# Band gap, electron affinity and ionisation energy of films with (100) faces

For this exercise we take 8 films with (100) faces and tabulate their band gap, electron affinity and ionisation energy, values that were calculated with HSE06@PBE using GPAW 26.7.0. Before these calculations, the structures were relaxed with r2SCAN, a different method.

```
crystal,crystal structure,film,band gap (eV),electron affinity (eV),ionisation energy (eV)
Cd2TeSe(100),Pmn2_1,8.9 Å,2.1,3.9,5.98
Cd2SeS(100),Pmn2_1,8.4 Å,2.3,4.1,6.46
HfSnO4(100),Cmmm,16.9 Å,3.1,5.5,8.59
CaLaAlO4(100),I4mm,3.7 Å,4.5,1.3,5.76
HfO2(100),P4_2/nmc,8.8 Å,4.9,1.4,6.25
SrCl2(100),Pnnm,16.5 Å,6.3,2.1,8.49
SiO2(100),I4_1/amd,3.5 Å,7.0,2.4,9.44
NaBF4(100),Cmcm,6.8 Å,10.1,1.1,11.24
```

- The electron affinity and the band gap tend to move in opposite directions: where the electron affinity is larger, the band gap is usually smaller.
- One exception is SiO2(100) compared with CaLaAlO4(100). Its electron affinity of 2.4 eV exceeds the 1.3 eV of CaLaAlO4(100), while its band gap of 7.0 eV is larger than the 4.5 eV of CaLaAlO4(100).
- A second exception appears when HfSnO4(100) is compared with Cd2TeSe(100). HfSnO4(100) has the larger electron affinity (5.5 eV against 3.9 eV), yet its band gap of 3.1 eV is larger than the 2.1 eV found for Cd2TeSe(100).